## Computed band gaps for a set of crystals that contain arsenic

The following table collects band gaps for 8 crystals that contain arsenic. These are calculated values, obtained with TASK using GPAW 26.7.0. These calculations start from structures that had been relaxed with PBEsol, not with the method used for the values themselves. The column with the mean atomic mass is not calculated. Its values follow from the formula of each crystal.

| crystal | band gap (eV) | mean atomic mass (u) |
|---|---|---|
| AlInAs2 (P-4m2) | 1.99 | 72.91 |
| Mg2HfSiAs4 (I-4) | 1.84 | 69.36 |
| Al2SbAs (P-4m2) | 1.74 | 62.66 |
| AlIn2As3 (Cc) | 1.59 | 80.23 |
| PtAsN (P2_13) | 0.98 | 94.67 |
| Cd2Ge2As3P (C2) | 0.87 | 78.23 |
| InAs (zinc blende) | 0.68 | 94.87 |
| NbAs (I4_1md) | 0.00 | 83.91 |

If we compare the mean atomic mass with the band gap, we see a general tendency for a higher mean atomic mass to come with a smaller band gap. We should not read too much into this tendency. For AlInAs2 the mean atomic mass is 72.91 u and for Al2SbAs it is 62.66 u, so AlInAs2 has the higher mean atomic mass. Its band gap, however, is larger, at 1.99 eV against 1.74 eV. The band gap of AlInAs2, 1.99 eV, is the largest in the table, while that of NbAs, 0.00 eV, is the smallest.